# Drude plasma energy, density, basal-plane product of resistivity and mean free path and mean nearest-neighbour distance across crystals that contain niobium

We calculated the Drude plasma energy, density, basal-plane product of resistivity and mean free path and mean nearest-neighbour distance of 11 crystals that contain niobium. The method was r2SCAN, and the runs were done in the unnamed plane-wave code.

```
crystal   structure  Drude plasma energy (eV)  density (g/cm³)  basal-plane product of resistivity and mean free path (×10⁻¹⁶ Ω m²)  mean nearest-neighbour distance (Å)
NbC2         P6/mmm                    10.100            7.135                                                                 4.63                               2.0296
TiTaNb2        P4mm                     6.785            9.693                                                                 4.68                               2.8359
HfTaNbN3       I4mm                     7.590           12.332                                                                 5.60                               2.1766
NbCu2Pt      P4/mmm                     5.767           11.958                                                                 5.82                               2.6594
NbMo         P4/mmm                     7.317            9.387                                                                 6.68                               2.7752
TiNb2Ru3     P4/mmm                     5.283            9.719                                                                 8.20                               2.6929
TaNbRu2      P4/mmm                     5.602           12.460                                                                 8.25                               2.7084
TaNb2CN2      P-6m2                     3.968           10.201                                                                10.27                               2.2209
NbPd3        I4/mmm                     4.511           11.207                                                                11.58                               2.7587
NbAu2        I4/mmm                     4.058           15.434                                                                13.16                               2.8370
NbVN2         P-6m2                     2.881            7.329                                                                23.49                               2.1221
```

Put the basal-plane product of resistivity and mean free path next to the Drude plasma energy. Where the basal-plane product of resistivity and mean free path is larger, the Drude plasma energy is mostly lower. HfTaNbN3 and TiTaNb2 break the pattern. The basal-plane product of resistivity and mean free path of HfTaNbN3 is larger: 5.60 ×10⁻¹⁶ Ω m² against 4.68 ×10⁻¹⁶ Ω m². But its Drude plasma energy is higher: 7.590 eV against 6.785 eV. Take NbC2 and TiTaNb2. The basal-plane product of resistivity and mean free path barely differs, 4.63 ×10⁻¹⁶ Ω m² versus 4.68 ×10⁻¹⁶ Ω m². The Drude plasma energy does differ, 10.100 eV versus 6.785 eV.